## Computed surface energy and band gap in films with (11-20) faces

For this exercise I calculated the surface energy and band gap of 7 films with (11-20) faces with PBEsol, running GPAW 26.7.0, and collected the results in the table below.

\begin{tabular}{lrrrr}
\hline
crystal & crystal structure & film & surface energy (J/m²) & band gap (eV) \\
\hline
NiS(11-20) & R3m & 14.1 Å & 0.811 & 0.0 \\
In3Pd2(11-20) & P-3m1 & 6.8 Å & 0.992 & 0.0 \\
Si2Ge2SnC(11-20) & P3m1 & 5.7 Å & 1.122 & 0.0 \\
MgAu2Sn2Pb(11-20) & R3m & 9.2 Å & 0.789 & 0.0 \\
ZnInNiBi(11-20) & P3m1 & 4.3 Å & 0.831 & 0.0 \\
InAlSb2(11-20) & P3m1 & 4.5 Å & 0.429 & 1.4 \\
Pb2SeS(11-20) & R-3m & 4.2 Å & 0.262 & 1.6 \\
\hline
\end{tabular}

In most cases, the crystals whose surface energy is higher are those whose band gap is smaller.